Maximum zone-centre phonon frequency without LO shift, minimum optical phonon frequency and mean nearest-neighbour distance, crystals that contain aluminium

Listed below are 7 crystals that contain aluminium. Their maximum zone-centre phonon frequency without LO shift, minimum optical phonon frequency and mean nearest-neighbour distance were calculated in UPET with PET-OMat-S. Mean atomic mass follows from the formula, not from the calculations.

<table>
<tr><th>crystal</th><th>structure</th><th>max. phonon at Γ, no LO shift (cm⁻¹)</th><th>min. optical phonon at Γ (cm⁻¹)</th><th>mean nearest-neighbour distance (Å)</th><th>mean atomic mass (u)</th></tr>
<tr><td>CaYAl8</td><td>Cmmm</td><td>401</td><td>60.9</td><td>2.7243</td><td>34.5</td></tr>
<tr><td>Al4Sb3P</td><td>Pmm2</td><td>385</td><td>59.1</td><td>2.5471</td><td>63.0</td></tr>
<tr><td>Al2Co</td><td>antifluorite</td><td>315</td><td>279.6</td><td>2.4503</td><td>37.6</td></tr>
<tr><td>AlGa3InP5</td><td>R3m</td><td>441</td><td>46.9</td><td>2.3955</td><td>50.6</td></tr>
<tr><td>AlAuIr3B7</td><td>Pm</td><td>725</td><td>39.4</td><td>1.9997</td><td>73.0</td></tr>
<tr><td>AlFe6PN2</td><td>I-42m</td><td>626</td><td>84.6</td><td>1.9906</td><td>42.1</td></tr>
<tr><td>TiAlSb2O6</td><td>Pmm2</td><td>708</td><td>-103.8</td><td>1.9257</td><td>41.4</td></tr>
</table>

Crystals with a higher maximum zone-centre phonon frequency without LO shift mostly have a smaller mean nearest-neighbour distance. Against the trend, CaYAl8 has a higher maximum zone-centre phonon frequency without LO shift than Al2Co, 401 cm⁻¹ against 315 cm⁻¹, while its mean nearest-neighbour distance of 2.7243 Å is larger than the 2.4503 Å of Al2Co.

Phonon frequencies listed as negative are imaginary. Where they occur, the structure is not stable in this form.